# The band gap and formation energy of crystals that contain oxygen

This table gives calculated band gap and formation energy for 7 crystals that contain oxygen. The method is r2SCAN, and the program is GPAW 26.7.0. Unlike the other columns, the mean atomic mass comes from the chemical formula, not from the calculations.

| crystal | structure | band gap (eV) | mean atomic mass (u) | formation energy (eV/atom) |
|---|---|---|---|---|
| CrSO6 | P4/mmm | 0.00 | 23 | -0.57 |
| MgCuO2 | I4_1/amd | 0.00 | 30 | -1.76 |
| TiNbPb2O6 | P4/mmm | 0.00 | 65 | -2.36 |
| NbMoO4 | Pmn2_1 | 0.00 | 42 | -2.38 |
| HfTi2WO8 | C2/m | 0.00 | 49 | -3.03 |
| TiO2 | P3_121 | 3.92 | 27 | -3.16 |
| Lu2TaNbO8 | P2 | 4.01 | 63 | -3.48 |

The highest formation energy belongs to CrSO6 (-0.57 eV/atom), the lowest formation energy to Lu2TaNbO8 (-3.48 eV/atom). There is a tendency for the band gap to be smaller in crystals whose formation energy is higher.